The lattice parameter a and density in the following table are calculated values. They were obtained with PBE in VASP for 10 crystals with the antifluorite structure. Unlike the other columns, the mean atomic mass comes straight from the formula and not from the calculations.

\begin{tabular}{lrrr}
\hline
crystal & a (Å) & density (g/cm³) & mean atomic mass (u) \\
\hline
Be2Au & 5.476 & 8.7 & 72 \\
Ga2N & 5.682 & 5.6 & 51 \\
Li2S & 5.701 & 1.6 & 15 \\
Pt2F & 5.704 & 14.6 & 136 \\
Li2Se & 5.998 & 2.8 & 31 \\
Ta2Ag & 6.280 & 12.6 & 157 \\
P2Te & 6.540 & 4.5 & 63 \\
Na2S & 6.574 & 1.8 & 26 \\
In2Au & 6.696 & 9.4 & 142 \\
K2S & 7.470 & 1.8 & 37 \\
\hline
\end{tabular}

If you sort the crystals by lattice parameter a, the density column shows no clear pattern. With 7.470 Å, the lattice parameter a of K2S is the largest in this table. The lattice parameter a of Be2Au, 5.476 Å, is the smallest.